Computed densities of crystals of space group I-4 that contain oxygen

Calculations with SevenNet-l3i5+D3(BJ) in SevenNet gave the densities of 8 crystals of space group I-4 that contain oxygen, which are listed in the table. The mean atomic mass in the table was not a result of the calculations but followed from the formula.

```
crystal	mean atomic mass (u)	density (g/cm³)
ZrHfGe2O8	45.2	7.13
ScTaGe2O8	41.6	6.81
CaZrTiPbO6	48.2	6.29
LaYNb2O8	45.1	5.61
GaPO4	27.4	3.10
BPO4	17.6	2.76
ScAsO4	30.6	2.27
AlPO4	20.3	2.22
```

The density was highest for ZrHfGe2O8 and lowest for AlPO4, with values of 7.13 g/cm³ and 2.22 g/cm³. Where the mean atomic mass was higher, the density was mostly higher too.

CaZrTiPbO6 and ZrHfGe2O8 did not fit this. The mean atomic mass of CaZrTiPbO6 was higher (48.2 u against 45.2 u), but its density, 6.29 g/cm³, was lower than the 7.13 g/cm³ of ZrHfGe2O8. The lower density of CaZrTiPbO6 comes entirely from the space its atoms occupy. Its volume per atom is 12.74 Å³, compared with 10.54 Å³ for ZrHfGe2O8, and this more than offsets its heavier atoms. The series BPO4 2.76 g/cm³, AlPO4 2.22 g/cm³, GaPO4 3.10 g/cm³ differed in only one element, taken from successive rows of one group, yet its density followed no single direction. The 3 crystals that contain phosphorus had a mean density of 2.69 g/cm³, the others one of 5.62 g/cm³.